## Maximum shift of a host atom and outward shift of the neighbours for a set of point defects in crystals that contain mercury

So far, 16 point defects in crystals that contain mercury have been calculated with Stillinger-Weber in LAMMPS, and their maximum shift of a host atom and outward shift of the neighbours are listed in the table.

```
crystal      crystal structure                                                                 defect  max. shift of a host atom (Å)  mean outward shift of neighbours (Å)
CdHg3Se4                 P-42m  Cd vacancy, −0.5% biaxial strain in the (001) plane, cell of 31 atoms                           0.56                                 -0.56
Zn2Hg2Te3S                  Pm                             Te vacancy (site 2 of 3), cell of 31 atoms                           0.61                                 -0.29
Zn4Cd3HgSe8                R3m                             Zn vacancy (site 2 of 2), cell of 31 atoms                           0.68                                 -0.24
Zn2CdHgS4                 P3m1                                    Zn-on-Cd antisite, cell of 32 atoms                           0.14                                 -0.11
HgZnTe2                 P6_3mc                                    Zn-on-Hg antisite, cell of 32 atoms                           0.13                                 -0.11
CdHg5Te6                  P31m                      Cd-on-Te antisite (site 2 of 3), cell of 36 atoms                           0.07                                 -0.07
Zn4CdHgTe6                P3m1                      Hg-on-Te antisite (site 1 of 6), cell of 36 atoms                           0.04                                 -0.02
Cd3HgSe4                 P-43m                                    Cd-on-Hg antisite, cell of 32 atoms                           0.01                                 -0.01
Cd5Hg2Te6Se               Imm2                                    Cd-on-Hg antisite, cell of 28 atoms                           0.01                                  0.01
ZnCd2HgS4                 P3m1                      Hg-on-Cd antisite (site 2 of 2), cell of 32 atoms                           0.03                                  0.01
Hg2SeS                    P3m1                    Hg vacancy (next to 3 S and 1 Se), cell of 35 atoms                           0.07                                  0.05
Zn3HgS4                   P3m1                      Hg-on-Zn antisite (site 1 of 6), cell of 48 atoms                           0.17                                  0.15
CdHgS2                   P-4m2                                     Hg-on-S antisite, cell of 32 atoms                           0.23                                  0.19
Hg6Te3Se2S                P3m1                      Hg-on-Se antisite (site 2 of 2), cell of 36 atoms                           0.36                                  0.35
Hg3Te2S                   P3m1                                     Hg-on-S antisite, cell of 24 atoms                           0.38                                  0.37
HgS                   wurtzite                                     Hg-on-S antisite, cell of 36 atoms                           0.45                                  0.40
```

Here, outward shift of the neighbours seems unrelated to maximum shift of a host atom. The largest outward shift of the neighbours in the table belongs to the Hg-on-S antisite in HgS, at 0.40 Å, and the smallest to the Cd vacancy in CdHg3Se4, at -0.56 Å. On average, the outward shift of the neighbours comes to 0.12 Å for the 9 crystals that contain sulfur, against -0.14 Å for the rest.